## Calculated densities of states near the Fermi level of crystals of space group P2/m

In this table you will find 10 crystals of space group P2/m. I computed their densities of states near the Fermi level with PBE, running SIESTA 5.4.2. I should add that the structures themselves were relaxed earlier with PBEsol, not with the method used for these values. The mean atomic mass in the table is not a result of the calculations. It follows directly from the formula.

```
crystal    mean atomic mass (u)  DOS within 0.2 eV of the Fermi level (states/eV per atom)
Li2FeCoO4                  24.1                                                      0.232
CrMoGe2S2                  59.6                                                      0.583
WMo5                      110.6                                                      0.585
NiCuSe2S2                  57.4                                                      0.540
CoNi2Pt                    92.8                                                      1.278
VPtTe4                    126.1                                                      0.596
MgAl                       25.6                                                      0.447
TiMo5                      87.9                                                      0.603
CrMoSi2S2                  44.7                                                      0.615
Al7Co                      31.0                                                      0.471
```

Broadly, I see mean atomic mass and density of states near the Fermi level rising and falling together here, in the sense that a higher mean atomic mass tends to come with a higher density of states near the Fermi level. I would point to WMo5 and CrMoSi2S2 as a case that goes against this. Although WMo5 has the higher mean atomic mass (110.6 u, compared with 44.7 u), its density of states near the Fermi level (0.585 states/eV per atom) is lower than that of CrMoSi2S2 (0.615 states/eV per atom). Likewise, VPtTe4 has a higher mean atomic mass than CoNi2Pt, at 126.1 u compared with 92.8 u, while its density of states near the Fermi level, 0.596 states/eV per atom, is lower than that of CoNi2Pt, which is 1.278 states/eV per atom. At one end of the range in density of states near the Fermi level stands CoNi2Pt with 1.278 states/eV per atom, at the other Li2FeCoO4 with 0.232 states/eV per atom.